**Computed maximum gap near the Fermi level and distance to the site's neighbours for gallium-doped crystals that contain germanium**

Calculations with PBEsol in GPAW 26.7.0 yield the maximum gap near the Fermi level and distance to the site's neighbours of the 10 gallium-doped crystals that contain germanium in the table.

| crystal | crystal structure | defect | max. gap near the Fermi level (eV) | mean distance to neighbours (Å) |
|---|---|---|---|---|
| Ge6Te5S | P1 | Ga-doped, cell of 24 atoms | 0.210 | 2.9492 |
| GeSb2Te4 | – | Ga-doped, sheet, cell of 28 atoms | 0.457 | 2.9307 |
| GeAsSe | – | Ga-doped, sheet, cell of 24 atoms | 1.740 | 2.4633 |
| Si3Ge7 | R3m | Ga-doped, cell of 30 atoms | 0.227 | 2.4437 |
| Si3Ge5 | Pmm2 | Ga-doped, cell of 32 atoms | 0.339 | 2.4349 |
| SiGe | zinc blende | Ga-doped, cell of 32 atoms | 0.403 | 2.4338 |
| SiGe2 | C2/m | Ga-doped, +0.5% biaxial strain in the (001) plane, cell of 36 atoms | 0.341 | 2.4328 |
| GeSe2 | Fdd2 | Ga-doped, cell of 36 atoms | 1.260 | 2.4289 |
| Si3Ge2 | Cm | Ga-doped, cell of 30 atoms | 0.474 | 2.4158 |
| Si7Ge | P2_1/m | Ga-doped, cell of 32 atoms | 0.205 | 2.4028 |

The distance to the site's neighbours ranges from 2.4028 Å for Ga-doped Si7Ge to 2.9492 Å for Ga-doped Ge6Te5S. Across these crystals, the distance to the site's neighbours gives no clear indication of the maximum gap near the Fermi level. Ga-doped Si3Ge5 and Ga-doped GeSe2 have nearly the same distance to the site's neighbours, 2.4349 Å and 2.4289 Å, but clearly different values of maximum gap near the Fermi level, 0.339 eV and 1.260 eV.